Here are 7 crystals that contain indium. The columns show Debye temperature, volume per atom and Young's modulus. These are calculated values. The method is PET-MAD-S 1.6+D3(BJ), and the program is UPET.

| crystal | structure | elastic Debye temperature (K) | volume per atom (Å³) | Young's modulus (GPa) |
|---|---|---|---|---|
| Sc3AlIn2N6 | Cm | 709 | 11.095 | 336 |
| Al4GaInN6 | P1 | 726 | 11.229 | 282 |
| Y2ScInN4 | R3m | 585 | 13.143 | 268 |
| AlInO3 | R32 | 620 | 10.449 | 260 |
| InN | wurtzite | 375 | 15.401 | 144 |
| Ga2In2Sb3P | C2 | 243 | 28.785 | 71 |
| In2SbP | R3m | 226 | 29.619 | 62 |

The volume per atom tends to go against the Debye temperature. Crystals whose Debye temperature is higher mostly have a volume per atom that is smaller. An exception is Al4GaInN6 compared with AlInO3. Its Debye temperature is higher: 726 K versus 620 K. Its volume per atom is larger: 11.229 Å³ versus 10.449 Å³. The top value of the volume per atom belongs to In2SbP: 29.619 Å³. The bottom value belongs to AlInO3: 10.449 Å³.